Table of density and formation energy for crystals that contain silicon

The table lists 9 crystals that contain silicon. For each, it gives the density and formation energy. All values were calculated with PBEsol in VASP.

```
crystal      structure  density (g/cm³)  formation energy (eV/atom)
Au2SiP2           Cmcm             8.40                        0.11
Si2Ge11Sn3          Pm             5.13                        0.06
SiGeSnN4            Cm             6.25                       -0.26
V2CoIrSi8          R3m             5.59                       -0.35
NbV2NiSi4         Pmm2             5.78                       -0.41
BaZrSi2           Amm2             4.75                       -0.42
CoIr2RuSi8        Cmmm             7.36                       -0.49
Ta3NbSi2          Fmm2            12.07                       -0.61
Zr10AlGaSi6      P-31m             6.02                       -0.80
```

Among these crystals, Ta3NbSi2 has the highest density. BaZrSi2 has the lowest one. Compare the density with the formation energy. No clear pattern appears.